## Gap between filled and empty levels and defect formation energy of point defects in crystals that contain tantalum

The table lists the gap between filled and empty levels and defect formation energy of 9 point defects in crystals that contain tantalum, calculated with PBE in CP2K.

```
crystal	crystal structure	defect	gap between filled and empty levels (eV)	defect formation energy (eV)
TaNbP2	Cm	Ta vacancy (site 1 of 2), cell of 23 atoms	0.0	4.517
Li2TaNbO6	R3	Nb-on-Ta antisite, cell of 40 atoms	4.0	1.072
Lu2TaNbSi4O16	P-4m2	O vacancy (site 1 of 4), cell of 23 atoms	0.9	4.938
TaNb3Sb4	Pmm2	Ta vacancy, cell of 31 atoms	0.0	0.850
TaAsBr	–	Br vacancy, sheet, cell of 35 atoms	0.0	1.245
YTaO4	P2/c	Ta-on-Y antisite, cell of 24 atoms	0.0	5.714
LuYTa2O8	C2	Y interstitial, cell of 25 atoms	0.0	3.654
Y2TaNbO8	P2	O vacancy (site 4 of 4), cell of 23 atoms	0.7	6.231
TaNb2BiO10	Amm2	O vacancy (site 3 of 6), cell of 27 atoms	1.7	-1.088
```

Among the crystals listed, the gap between filled and empty levels gives no clear indication of the defect formation energy. The pure elements serve as the reference for exchanged atoms in the defect energies, all defects being neutral.